Crystals of space group P3m1: mean nearest-neighbour distance and formation energy

This table gives calculated mean nearest-neighbour distance and formation energy for 9 crystals of space group P3m1. The calculations used PBE and were run in the unnamed code. The mean atomic mass is not a calculated result. It follows from the formula.

\begin{tabular}{lrrr}
\hline
crystal & mean atomic mass (u) & mean nearest-neighbour distance (Å) & formation energy (eV/atom) \\
\hline
Si3Sn2C3 & 44.7 & 1.9823 & 0.5617 \\
Si4Ge5Pb2C & 75.2 & 2.3803 & 0.4199 \\
In4SbN3 & 77.9 & 2.2687 & 0.1992 \\
Si4GeC3 & 27.6 & 1.9590 & 0.0486 \\
KNaGe7 & 63.4 & 2.8145 & 0.0381 \\
Ga2SbAs & 84.0 & 2.5463 & -0.2111 \\
AuPt3Sn2Bi2 & 179.7 & 2.7889 & -0.3156 \\
Al2Ga3SbN6 & 39.1 & 1.9644 & -0.4556 \\
ZrCrSiN3 & 35.6 & 2.0139 & -0.6923 \\
\hline
\end{tabular}

The range of formation energy runs from -0.6923 eV/atom for ZrCrSiN3 up to 0.5617 eV/atom for Si3Sn2C3. There is no obvious link between the mean atomic mass and the formation energy here. The 3 crystals that contain carbon have a mean formation energy of 0.3434 eV/atom, the rest one of -0.2396 eV/atom.